# A table of crystals that contain tellurium: volume per atom and minimum direct gap

Using PBE+D3(BJ) in Quantum ESPRESSO, we calculated the volume per atom and minimum direct gap of 9 crystals that contain tellurium, and the results are collected in the table below. Mean atomic masses come straight from the formulae rather than from the calculations.

| crystal | structure | mean atomic mass (u) | volume per atom (Å³) | minimum direct gap (eV) |
|---|---|---|---|---|
| HgPbTeSe | R3m | 153.59 | 37.988 | 0.4 |
| PbBi6Te10 | R-3m | 161.00 | 33.489 | 0.3 |
| Bi2Te2Se | R3m | 150.43 | 31.639 | 0.4 |
| In4TeSeS2 | R3m | 91.25 | 28.922 | 0.2 |
| CuSbTe2 | Pnma | 110.13 | 27.953 | 0.6 |
| BiAsTeSe2 | R3m | 113.89 | 26.593 | 0.4 |
| MgTe | rock salt | 75.95 | 25.371 | 2.3 |
| MgTe | NiAs type | 75.95 | 25.360 | 2.1 |
| Al4TeSe2S | P3m1 | 53.19 | 25.091 | 1.3 |

Of all the crystals here, HgPbTeSe has the largest volume per atom, at 37.988 Å³, and Al4TeSe2S the smallest volume per atom, at 25.091 Å³. The mean atomic mass and the volume per atom move together for most of these crystals, a higher mean atomic mass generally coming with a larger volume per atom. One pair that breaks the pattern is BiAsTeSe2 and In4TeSeS2. Although BiAsTeSe2 has a higher mean atomic mass (113.89 u, compared with 91.25 u for In4TeSeS2), its volume per atom is smaller (26.593 Å³, compared with 28.922 Å³).